For 18 crystals that contain lithium, the volume per atom and Young's modulus given below were calculated with PET-OMat-S, using UPET.

| crystal | structure | volume per atom (Å³) | Young's modulus (GPa) |
|---|---|---|---|
| Li6Sb2Se5S | P1 | 23.00 | 41 |
| NaLiGaH2 | I4mm | 13.03 | 45 |
| Li3PdPt6 | Pm | 14.63 | 168 |
| Na2LiCuS2 | P-6m2 | 18.09 | 59 |
| LiFePd2O4 | C2/m | 11.28 | 152 |
| Li2AlInW4O16 | C2 | 11.39 | 157 |
| LiLaNi | P-62m | 20.42 | 48 |
| Li2AlGaSe4 | Pc | 23.87 | 48 |
| Li2CrCoP2 | P-4m2 | 13.85 | 96 |
| LiZrSiP | P4/nmm | 15.82 | 184 |
| LiNiSeS | P3m1 | 15.62 | 79 |
| NaLiNi2O4 | C2/m | 9.48 | 163 |
| Li18Si3Ge5 | P3m1 | 15.33 | 66 |
| Li4NCl | R-3m | 12.68 | 72 |
| SrCaLi2H6 | P4/mmm | 10.26 | 107 |
| Li4BrCl3 | R-3m | 17.98 | 46 |
| Li2AlGaTe4 | I-4 | 30.72 | 36 |
| Li2Ag2Sn2Sb3As | Fmm2 | 27.17 | 36 |

The mean Young's modulus is 157 GPa for the 3 crystals that contain oxygen and 75 GPa for the rest. Crystals with a higher Young's modulus generally have a smaller volume per atom. Contrary to this tendency, the volume per atom of LiZrSiP (15.82 Å³) is larger than that of Li4NCl (12.68 Å³), even though the Young's modulus of LiZrSiP (184 GPa) is higher than that of Li4NCl (72 GPa).